This section reports Poisson's ratio, formation energy, elastic constant C11 and elastic constant C44 of 12 crystals that contain copper, computed with PET-MAD-S 1.6 in UPET 0.3.1.

| crystal | Poisson's ratio | formation energy (eV/atom) | C11 (GPa) | C44 (GPa) |
|---|---|---|---|---|
| AlCuRu (half-Heusler) | 0.48 | 0.22 | 160.1 | 7.29 |
| Cu4Br3Cl (Pm-3m) | 0.43 | -0.30 | 83.8 | 8.63 |
| Cu4TeSeS2 (P3m1) | 0.41 | -0.21 | 95.6 | 14.02 |
| RbCu4Te3 (P4/mmm) | 0.39 | -0.31 | 57.9 | 8.27 |
| Cu2AgAsSe4 (I-42m) | 0.37 | -0.17 | 76.8 | 22.82 |
| Cu4PdSn (F-43m) | 0.36 | -0.06 | 160.7 | 42.98 |
| CuSbN2 (I-42d) | 0.36 | 0.50 | 163.1 | 59.97 |
| Cu2AgPSe4 (I-42m) | 0.35 | -0.20 | 83.4 | 25.80 |
| InCuSeS (R3m) | 0.34 | -0.55 | 103.7 | 10.69 |
| CuIr (WC type) | 0.32 | 0.09 | 409.8 | 67.98 |
| ZrHfCu (I4mm) | 0.30 | -0.14 | 146.3 | 69.52 |
| AlGaCu2Te4 (I-4) | 0.30 | -0.40 | 70.6 | 33.01 |

Of the crystals listed, CuSbN2 has the highest formation energy, at 0.50 eV/atom, and InCuSeS the lowest, at -0.55 eV/atom. The formation energy and the elastic constant C11 broadly rise together: a higher formation energy usually comes with a higher elastic constant C11. The tendency does not hold for Cu2AgAsSe4 compared with InCuSeS. With a higher formation energy (-0.17 eV/atom, against -0.55 eV/atom for InCuSeS), Cu2AgAsSe4 has a lower elastic constant C11, 76.8 GPa against 103.7 GPa.

Calculations of this type do not show that all of these crystals can be made. Some have not been made and exist only on paper.